### Calculated elastic constant C13 and lattice parameter a for crystals of space group P4/mmm that contain sulfur

The table gives elastic constant C13 and lattice parameter a of 7 crystals of space group P4/mmm that contain sulfur. These are calculated values, obtained with PBEsol in GPAW.

| crystal | C13 (GPa) | a (Å) |
|---|---|---|
| CdPtS2 | 55.5 | 3.64 |
| BaAlS2F | 52.0 | 4.84 |
| BaTiSO2 | 40.5 | 4.08 |
| CdSnS2 | 32.5 | 3.93 |
| MgPbS2 | 21.3 | 3.98 |
| TaSF2 | 20.9 | 4.05 |
| Ge4Se3S | 6.4 | 3.90 |

There is no clear trend between the lattice parameter a and the elastic constant C13 here. The lattice parameter a ranges from 3.64 Å for CdPtS2 to 4.84 Å for BaAlS2F.